A table of calculated formation energies for crystals that contain tungsten

Using GPAW and PBE+D3(BJ), we determined the formation energies of 9 crystals that contain tungsten. The table summarizes these results. The mean atomic mass was not a result of the calculations but followed from the chemical formula.

| crystal | structure | formation energy (eV/atom) | mean atomic mass (u) |
|---|---|---|---|
| TaW3S8 | P-6m2 | -1.008 | 82 |
| HfWSe2S2 | P-6m2 | -0.919 | 97 |
| W4TeS7 | P3m1 | -0.824 | 91 |
| WMoSe2S2 | P-3m1 | -0.798 | 84 |
| Ta2W2Se7S | P3m1 | -0.714 | 110 |
| NbWTe2SeS | P3m1 | -0.550 | 107 |
| WMo3Se8 | Pm | -0.538 | 92 |
| ReWSn2S8 | P3m1 | -0.391 | 72 |
| WPBr | R3m | -0.173 | 98 |

The values gave no indication of a clear link between the formation energy and the mean atomic mass. The calculations placed WPBr at the top of the range in formation energy, with -0.173 eV/atom, and TaW3S8 at the bottom, with -1.008 eV/atom.